The minimum optical phonon frequency and lattice parameter c of 6 crystals of space group Cmmm that contain tungsten are given in the table. All of them were obtained from calculations with LDA in SIESTA.

<table>
<tr><th>crystal</th><th>min. optical phonon at Γ (cm⁻¹)</th><th>c (Å)</th></tr>
<tr><td>W2MoO9</td><td>-336.9</td><td>3.7766</td></tr>
<tr><td>ReW2O9</td><td>30.2</td><td>3.7577</td></tr>
<tr><td>AlW</td><td>61.8</td><td>4.2575</td></tr>
<tr><td>TaW</td><td>146.7</td><td>4.4608</td></tr>
<tr><td>TiW</td><td>163.5</td><td>4.3691</td></tr>
<tr><td>NbW</td><td>171.3</td><td>4.5213</td></tr>
</table>

NbW has the highest minimum optical phonon frequency in the table, at 171.3 cm⁻¹. The lowest minimum optical phonon frequency belongs to W2MoO9, at -336.9 cm⁻¹. The lattice parameter c and the minimum optical phonon frequency mostly move together in this table, with a larger lattice parameter c usually meaning a higher minimum optical phonon frequency. Compare W2MoO9 with ReW2O9: the lattice parameter c is 3.7766 Å for W2MoO9 and 3.7577 Å for ReW2O9, so W2MoO9 has the larger lattice parameter c. Even so, its minimum optical phonon frequency of -336.9 cm⁻¹ is lower than the 30.2 cm⁻¹ of ReW2O9. A similar lattice parameter c does not guarantee a similar minimum optical phonon frequency. W2MoO9 and ReW2O9 sit at 3.7766 Å and 3.7577 Å, yet their minimum optical phonon frequency values are -336.9 cm⁻¹ and 30.2 cm⁻¹. In the phonon table, a negative frequency is how an imaginary frequency is listed. An imaginary frequency means that the structure is not stable in this form.